Substitution energy and distance to the site's neighbours of point defects in crystals that contain selenium

Calculations with SevenNet-l3i5+D3(BJ), run in SevenNet 0.13.0, supplied the substitution energy and distance to the site's neighbours of the 8 point defects in crystals that contain selenium collected in the table below.

```
crystal      crystal structure                            defect  substitution energy (eV)  mean distance to neighbours (Å)
Ga3InSe2S2                P3m1         P-doped, cell of 32 atoms                      1.31                             2.31
InSe                  P6_3/mmc        Cd-doped, cell of 32 atoms                      0.49                             2.69
Hf2Se3S                  P-3m1        As-doped, cell of 36 atoms                      2.26                             2.70
WMoSe2S2                 P-6m2        Te-doped, cell of 24 atoms                      0.91                             2.71
SnSe2                CdI2 type        In-doped, cell of 27 atoms                      0.09                             2.76
Zn2TeSe                   P3m1         I-doped, cell of 36 atoms                     -0.50                             2.76
BiSb3Te3Se3                R3m        As-doped, cell of 30 atoms                      0.70                             2.93
BiSbTeSe2                    –  I-doped, sheet, cell of 35 atoms                     -0.59                             3.29
```

Broadly speaking, a larger distance to the site's neighbours goes hand in hand with a lower substitution energy in this table. The trend does not always hold. Te-doped WMoSe2S2 has a larger distance to the site's neighbours than Cd-doped InSe (2.71 Å against 2.69 Å), yet its substitution energy is higher: 0.91 eV compared with 0.49 eV.

All defects are taken as neutral, with energies given for atoms exchanged with the pure elements.